### Films with (010) faces: ionisation energy and minimum direct gap

Below are ionisation energy and minimum direct gap for 8 films with (010) faces, as obtained from calculations with PBE in CP2K 2026.2. Relaxation of the structures had been done separately with PBEsol.

```json
[
  {"crystal": "KY2AgO4(010)", "crystal structure": "C2/m", "film": "3.4 Å", "ionisation energy (eV)": 3.77, "minimum direct gap (eV)": 2.16},
  {"crystal": "CuAgS(010)", "crystal structure": "Pnma", "film": "7.9 Å", "ionisation energy (eV)": 5.47, "minimum direct gap (eV)": 1.59},
  {"crystal": "Mg2SnS3(010)", "crystal structure": "Immm", "film": "8.2 Å", "ionisation energy (eV)": 4.58, "minimum direct gap (eV)": 1.27},
  {"crystal": "BaCSNCl(010)", "crystal structure": "P2_1/m", "film": "9.1 Å", "ionisation energy (eV)": 5.71, "minimum direct gap (eV)": 4.05},
  {"crystal": "HfTiO4(010)", "crystal structure": "P2_1/m", "film": "3.8 Å", "ionisation energy (eV)": 7.58, "minimum direct gap (eV)": 4.18},
  {"crystal": "Hg2SeS(010)", "crystal structure": "Cm", "film": "8.5 Å", "ionisation energy (eV)": 5.49, "minimum direct gap (eV)": 0.96},
  {"crystal": "LuTaO4(010)", "crystal structure": "P2/c", "film": "16.2 Å", "ionisation energy (eV)": 7.73, "minimum direct gap (eV)": 4.25},
  {"crystal": "ZrHfO4(010)", "crystal structure": "Pmmn", "film": "7.1 Å", "ionisation energy (eV)": 6.01, "minimum direct gap (eV)": 3.64}
]
```

Ionisation energy and minimum direct gap tend to move together here. Crystals with a higher ionisation energy mostly show a larger minimum direct gap. Compared with KY2AgO4(010), Hg2SeS(010) has a higher ionisation energy (5.49 eV against 3.77 eV) but a smaller minimum direct gap (0.96 eV against 2.16 eV), contrary to the tendency. LuTaO4(010) has the highest ionisation energy, at 7.73 eV. KY2AgO4(010) has the lowest, at 3.77 eV.